Take 6 crystals of three elements. Their density, Young's modulus and Poisson's ratio, as listed below, were obtained from rev-vdW-DF2 calculations in VASP 6.6.1.

```
crystal           density (g/cm³)  Young's modulus (GPa)  Poisson's ratio
ScHfN2 (P4/mmm)             9.190                  445.7           0.2019
Pb2TeSe (P4/mmm)            8.027                   65.7           0.2583
SiPbC2 (P-6m2)              5.896                   62.8           0.3381
GeSnO2 (P4mm)               5.790                   59.8           0.2717
Sn2H2Se (C2/m)              5.113                   24.5           0.2453
Be2BrCl3 (Cm)               2.466                   19.0           0.2507
```

In this table the order by density is the order by Young's modulus. There is no exception. ScHfN2 has the highest density here, 9.190 g/cm³. Be2BrCl3 has the lowest, 2.466 g/cm³.